Films with (100) faces that contain arsenic, calculated surface energy and band gap

CP2K calculations with PBEsol provided the surface energy and band gap of the 9 films with (100) faces that contain arsenic in the table.

| crystal | crystal structure | film | surface energy (J/m²) | band gap (eV) |
|---|---|---|---|---|
| In3Sb2As(100) | I-4m2 | 4.5 Å | 0.4 | 0.83 |
| GaIn2SbAs2(100) | Imm2 | 8.8 Å | 0.5 | 0.88 |
| Ga5Sb4As(100) | I-4 | 19.0 Å | 0.7 | 0.61 |
| BaNi2AsP(100) | I4mm | 4.0 Å | 0.9 | 0.00 |
| AlGa4As5(100) | I-4 | 9.0 Å | 0.9 | 0.77 |
| Al5AsP4(100) | I-4 | 13.1 Å | 1.6 | 0.33 |
| NiRhAs(100) | P4/nmm | 5.3 Å | 1.7 | 0.00 |
| Ti2AlPt2As(100) | Pmn2_1 | 7.7 Å | 2.0 | 0.00 |
| TaNbAsP(100) | Imm2 | 6.7 Å | 2.6 | 0.00 |

For the 3 crystals that contain antimony, the band gap averages 0.77 eV. The remaining crystals average 0.18 eV. Crystals with a higher surface energy generally have a smaller band gap. Although Al5AsP4(100) has a higher surface energy than BaNi2AsP(100) (1.6 J/m² and 0.9 J/m²), its band gap of 0.33 eV is larger than the 0.00 eV of BaNi2AsP(100).